Crystals of space group P3m1 compared by band gap, volume per atom and density

SIESTA calculations with PW91 gave the band gap, volume per atom and density of the 10 crystals of space group P3m1 in the table. The mean atomic mass is given by the formula rather than calculated.

| crystal | band gap (eV) | mean atomic mass (u) | volume per atom (Å³) | density (g/cm³) |
|---|---|---|---|---|
| Mg3SeS2 | 2.665 | 36 | 24.83 | 2.4 |
| Al2InP3 | 1.345 | 44 | 22.96 | 3.2 |
| Ga2InP3 | 0.755 | 58 | 23.04 | 4.2 |
| CaGaGeH | 0.604 | 46 | 17.96 | 4.2 |
| Si2SnC5 | 0.000 | 29 | 11.31 | 4.3 |
| Al2InSb2As | 0.000 | 81 | 30.17 | 4.5 |
| Zn2SeS | 1.513 | 60 | 21.63 | 4.6 |
| ScGa2B3As6 | 0.000 | 56 | 19.30 | 4.8 |
| InB2N3 | 0.000 | 30 | 9.02 | 5.5 |
| WSiC2 | 0.000 | 59 | 11.87 | 8.3 |

Sorting by band gap roughly reverses the order by density, with lower densities mostly among crystals of larger band gap. The tendency fails for Zn2SeS compared with CaGaGeH. Its band gap is larger (1.513 eV against 0.604 eV), but its density is higher (4.6 g/cm³ against 4.2 g/cm³).